# Table of mean nearest-neighbour distance and formation energy for crystals that contain silicon

Listed below are 17 crystals that contain silicon with their mean nearest-neighbour distance and formation energy, as obtained from SevenNet-0+D3(BJ) calculations in SevenNet. The mean atomic mass listed in the table follows from the formula of each crystal rather than from the computed results.

\begin{tabular}{lrrrr}
\hline
crystal & structure & mean nearest-neighbour distance (Å) & formation energy (eV/atom) & mean atomic mass (u) \\
\hline
MgSiN2 & R-3m & 1.9796 & -1.15 & 20.1 \\
Mg2SiO4 & Pbam & 1.8711 & -2.81 & 20.1 \\
Sc2Si2O7 & C2/m & 1.7168 & -3.27 & 23.5 \\
ZrSiO4 & F222 & 1.7426 & -2.94 & 30.6 \\
SiGeO4 & Pmn2\_1 & 1.8213 & -2.24 & 27.5 \\
SiGeO4 & I4\_1md & 1.7946 & -2.24 & 27.5 \\
Si3SnO8 & P2 & 1.7867 & -2.40 & 27.6 \\
HfSiO4 & F222 & 1.7312 & -3.06 & 45.1 \\
HfTiSiSnO8 & I-4m2 & 1.8272 & -2.66 & 41.8 \\
Ca4SiGe & P4/mmm & 3.0629 & -0.55 & 43.5 \\
Si3N4 & P6\_3/m & 1.7351 & -1.27 & 20.0 \\
Si3GeO8 & P312 & 1.6335 & -2.53 & 23.7 \\
SiGeSn2O8 & I-4 & 1.7950 & -1.93 & 38.8 \\
TiNiSi & half-Heusler & 2.3875 & -0.74 & 44.9 \\
In2Si2O7 & Fd-3m & 1.8760 & -2.27 & 36.2 \\
ZrHfSi2O8 & I-4 & 1.7410 & -3.20 & 37.8 \\
SiGeSn2O8 & Imm2 & 1.8715 & -1.94 & 38.8 \\
\hline
\end{tabular}

For most crystals in the table, a higher formation energy is accompanied by a larger mean nearest-neighbour distance. One deviation is found for Si3N4 and Mg2SiO4. The formation energy is −1.27 eV/atom for Si3N4 and −2.81 eV/atom for Mg2SiO4, while the mean nearest-neighbour distance is 1.7351 Å and 1.8711 Å, so the mean nearest-neighbour distance of Si3N4 is smaller despite its higher formation energy. The largest mean nearest-neighbour distance in the table is found for Ca4SiGe (3.0629 Å), the smallest for Si3GeO8 (1.6335 Å). The ability to make all of these crystals is not demonstrated by the calculations. Some exist only on paper.